### Calculated band gaps of crystals that contain tungsten

The table below lists the band gaps of 6 crystals that contain tungsten, which we calculate with AM05 in SIESTA 5.4.2. The calculations start from crystal structures relaxed with rev-vdW-DF2. Unlike the other values, the mean atomic mass follows from the formula and requires no calculation.

```
crystal  structure  band gap (eV)  mean atomic mass (u)
W2Te3Se       P3m1           0.73                 138.2
WS2           Pa-3           0.00                  82.7
WS2      CdI2 type           0.00                  82.7
WS2       P6_3/mmc           1.00                  82.7
WS2           R-3m           0.00                  82.7
WS2            R3m           1.02                  82.7
```

In this table, the mean atomic mass does not follow the band gap in any clear way.